# Band gaps of crystals that contain lithium: calculated values

Below are 6 crystals that contain lithium. Their band gaps were computed at the HSE06 level with VASP 6.6.1. The crystal structures were relaxed beforehand with r2SCAN. The mean atomic masses require no calculation. They are taken from the formulas.

```
crystal	band gap (eV)	mean atomic mass (u)
Li2GePbS4 (I-42m)	3.1	53
Li2TaBiO6 (R3)	3.0	50
Li2ZnGeSe2S2 (Fmm2)	2.4	47
Li2SbAsO6 (R3)	5.2	31
Li2TiF6 (P4_2/mnm)	6.7	20
Li2MnN2 (P-3m1)	2.0	19
```

Sorting by the band gap does not put the mean atomic mass in any clear order. The two quantities appear unrelated here. The band gap ranges from 2.0 eV for Li2MnN2 to 6.7 eV for Li2TiF6. So Li2TiF6 has the largest value, and Li2MnN2 has the smallest.